**Outward shift of the neighbours, defect formation energy and maximum shift of a host atom of point defects in crystals that contain copper**

For 9 point defects in crystals that contain copper, the outward shift of the neighbours, defect formation energy and maximum shift of a host atom were calculated with PET-OMat-S using UPET, and the results are given below.

```
crystal     crystal structure                                                                   defect  mean outward shift of neighbours (Å)  defect formation energy (eV)  max. shift of a host atom (Å)
CuAgBr2                 P-4m2                                             Ag vacancy, cell of 31 atoms                                −0.098                         −0.35                          0.145
ZrCu4Ag                 F-43m                                      Zr-on-Cu antisite, cell of 24 atoms                                 0.072                          1.61                          0.132
Al2Cu                    Pmmm                    Al vacancy (next to 10 Al and 2 Cu), cell of 35 atoms                                −0.055                          0.34                          0.101
Mg2Cu3Au                 R-3m  Cu vacancy, −0.75% biaxial strain in the (0001) plane, cell of 23 atoms                                −0.023                          0.67                          0.082
NbCu3Se2S2               Cmm2                               Cu vacancy (site 2 of 2), cell of 31 atoms                                 0.029                          0.68                          0.082
TiAl4Cu                 I-4m2                                             Cu vacancy, cell of 23 atoms                                −0.009                          1.13                          0.074
CoNiCu                   P3m1                                             Co vacancy, cell of 26 atoms                                −0.019                          1.44                          0.051
ZrCuSiP                P4/nmm                                             Si vacancy, cell of 31 atoms                                 0.007                          2.05                          0.050
GaCuO2               P6_3/mmc                                      Cu-on-Ga antisite, cell of 32 atoms                                 0.040                          3.13                          0.043
```

The highest defect formation energy was found for the Cu-on-Ga antisite in GaCuO2, at 3.13 eV. The lowest defect formation energy belonged to the Ag vacancy in CuAgBr2, at −0.35 eV. A larger outward shift of the neighbours generally went together with a higher defect formation energy. The Cu vacancy in NbCu3Se2S2 and the Co vacancy in CoNiCu did not follow this tendency. The Cu vacancy in NbCu3Se2S2 had the larger outward shift of the neighbours of the two (0.029 Å against −0.019 Å), but its defect formation energy of 0.68 eV was lower than the 1.44 eV of the Co vacancy in CoNiCu.